The following table gives calculated values for 8 point defects in crystals that contain sulfur. The distance to the site's neighbours, substitution energy and change in volume per atom were computed with SevenNet-l3i5+D3(BJ), and all runs were performed with SevenNet.

| crystal | crystal structure | defect | mean distance to neighbours (Å) | substitution energy (eV) | change in volume (%) |
|---|---|---|---|---|---|
| Sn2Se3S | P3m1 | N-doped, cell of 24 atoms | 2.19 | 2.69 | -4.7 |
| Ga2TeS2 | I4_1md | Zn-doped, cell of 30 atoms | 2.44 | 0.44 | 0.2 |
| Ga4Se3S | P3m1 | Hg-doped, cell of 32 atoms | 2.55 | 1.29 | 1.7 |
| Ga4Te2SeS | P3m1 | Zn-doped, cell of 32 atoms | 2.56 | 0.46 | 0.1 |
| Sn4Se5S3 | Pm | P-doped, cell of 24 atoms | 2.58 | 1.52 | -1.5 |
| Mg6SeS5 | P3m1 | Sb-doped, cell of 48 atoms | 2.65 | 2.70 | 0.9 |
| Sb2Te2S | R3m | Se-doped, cell of 35 atoms | 2.85 | 0.06 | 0.7 |
| Mo2TeS3 | P3m1 | Bi-doped, cell of 24 atoms | 3.10 | 0.55 | 0.6 |

No clear relation between distance to the site's neighbours and substitution energy is apparent in this table. Averaged over the 4 crystals that contain tellurium, the substitution energy is 0.38 eV. For the remaining crystals the mean is 2.05 eV. An almost identical distance to the site's neighbours, 2.56 Å for Zn-doped Ga4Te2SeS and 2.58 Å for P-doped Sn4Se5S3, does not lead to a similar substitution energy. The values are 0.46 eV and 1.52 eV. The highest substitution energy in the table belongs to Sb-doped Mg6SeS5 (2.70 eV), the lowest to Se-doped Sb2Te2S (0.06 eV).